**Table of maximum atomic spin moment and Fermi velocity for crystals that contain niobium**

This data set holds 8 crystals that contain niobium with their maximum atomic spin moment and Fermi velocity, all calculated with PBE using FLEUR. Before these calculations, all structures were relaxed with PBEsol.

```
crystal   structure  max. spin moment of an atom (μB)  mean Fermi velocity (×10⁵ m/s)
NbCoNiIr       Pmmm                             0.549                           2.978
NbCrN2         R-3m                             1.946                           4.835
TiNbCo2      P4/mmm                             1.176                           2.837
NbCo2     CdI2 type                             1.500                           3.095
Nb2CrFe      P4/mmm                             0.651                           2.920
NbCrSiC         R3m                             0.338                           2.644
NbCoNiRu       Pmmm                             0.724                           3.141
NbCrCN          R3m                             1.867                           3.782
```

In most pairs of crystals, the one with the higher Fermi velocity also had the larger maximum atomic spin moment. An example that did not follow was NbCoNiIr against TiNbCo2. The Fermi velocity was 2.978 ×10⁵ m/s for NbCoNiIr and 2.837 ×10⁵ m/s for TiNbCo2, yet the maximum atomic spin moment of NbCoNiIr (0.549 μB) was smaller than that of TiNbCo2 (1.176 μB). NbCrN2 came out with the largest maximum atomic spin moment (1.946 μB), while NbCrSiC had the smallest (0.338 μB). NbCo2 and NbCoNiRu had nearly the same Fermi velocity (3.095 ×10⁵ m/s and 3.141 ×10⁵ m/s) but clearly different maximum atomic spin moments (1.500 μB and 0.724 μB).